Computed band gaps of selected crystals that contain arsenic

The following band gaps of 6 crystals that contain arsenic come from calculations I ran in VASP 6.6.1 with rVV10. The crystal structures were relaxed beforehand with PBEsol. Note on the table: the mean atomic mass is taken from the formula and is not a calculated quantity.

| crystal | structure | mean atomic mass (u) | band gap (eV) |
|---|---|---|---|
| Be2Si2AsP3 | Pm | 30.25 | 0.000 |
| Al3AsP2 | Imm2 | 36.30 | 1.495 |
| Be2Si2As3P | Pm | 41.24 | 0.000 |
| Ga2AsN3 | Imm2 | 42.73 | 0.235 |
| Ni2AsP | P-6m2 | 55.82 | 0.000 |
| AlGaSbAs | Cm | 73.35 | 0.188 |

Sorting by band gap does not bring the mean atomic mass into any clear order.